## Calculated density of states near the Fermi level and work function for films that contain antimony

For 10 films that contain antimony, density of states near the Fermi level and work function were calculated with r2SCAN in VASP, and the table gives the results. Relaxation of the structures was done earlier, with PBE.

| crystal | crystal structure | film | DOS within 0.2 eV of the Fermi level (states/eV per atom) | work function (eV) |
|---|---|---|---|---|
| GeSb2Te4(10-11) | R-3m | 7.5 Å | 0.557 | 5.0 |
| AuSb2(001) | Pa-3 | 10.2 Å | 0.370 | 4.4 |
| SrCu2Sb2(100) | P4/nmm | 4.6 Å | 0.394 | 4.0 |
| Al2Ni3Sb2(010) | Cm | 7.9 Å | 0.427 | 4.7 |
| AlSb(100) | I-4m2 | 5.5 Å | 0.292 | 4.2 |
| La2Sb(100) | I4/mmm | 4.7 Å | 1.710 | 2.8 |
| BaPtSb(11-20) | P-6m2 | 4.6 Å | 0.863 | 3.6 |
| LaCuSbO(100) | P4/nmm | 8.2 Å | 0.333 | 2.9 |
| GaSb(100) | I-4m2 | 16.6 Å | 0.401 | 4.3 |
| PtSb(10-10) | – | 11 Å, Sb at the surface | 0.429 | 4.6 |

Of all entries, La2Sb(100) has the highest density of states near the Fermi level (1.710 states/eV per atom) and AlSb(100) the lowest (0.292 states/eV per atom). In these data, work function does not follow density of states near the Fermi level in any clear way.